# Point defects in crystals that contain arsenic: outward shift of the neighbours and maximum shift of a host atom

I ran PBEsol calculations in VASP for 9 point defects in crystals that contain arsenic, and the table gives the resulting outward shift of the neighbours and maximum shift of a host atom.

\begin{tabular}{lrrrr}
\hline
crystal & crystal structure & defect & mean outward shift of neighbours (Å) & max. shift of a host atom (Å) \\
\hline
Al4BiAs3 & P3m1 & Al vacancy (site 3 of 4), cell of 31 atoms & -0.46 & 1.848 \\
AlGa3As2N2 & Cmm2 & As-on-Ga antisite (site 1 of 2), cell of 32 atoms & 0.29 & 0.319 \\
Al2In2BAs5 & Cm & As-on-Al antisite (site 2 of 2), cell of 30 atoms & 0.11 & 0.241 \\
Mg4AsBr3Cl2 & P-62m & Mg vacancy (next to 2 As and 3 Br), cell of 29 atoms & 0.08 & 0.213 \\
K2Be2AsP & P-6m2 & Be vacancy (next to 3 P), cell of 23 atoms & 0.19 & 0.186 \\
Al4SbAs3 & P3m1 & Al vacancy (site 1 of 4), cell of 31 atoms & -0.16 & 0.178 \\
NaSrAs & P-62m & Na vacancy, cell of 26 atoms & -0.04 & 0.171 \\
GaIn2As2P & P-4m2 & Ga-on-In antisite (next to 2 As and 2 P), cell of 24 atoms & -0.14 & 0.147 \\
Ga6AsP5 & P3m1 & Ga-on-P antisite (site 3 of 5), cell of 36 atoms & 0.06 & 0.088 \\
\hline
\end{tabular}

At the upper end of the maximum shift of a host atom values is the Al vacancy in Al4BiAs3 with 1.848 Å. At the lower end is the Ga-on-P antisite in Ga6AsP5 with 0.088 Å. Within this table, knowing the outward shift of the neighbours of a crystal tells one little about its maximum shift of a host atom.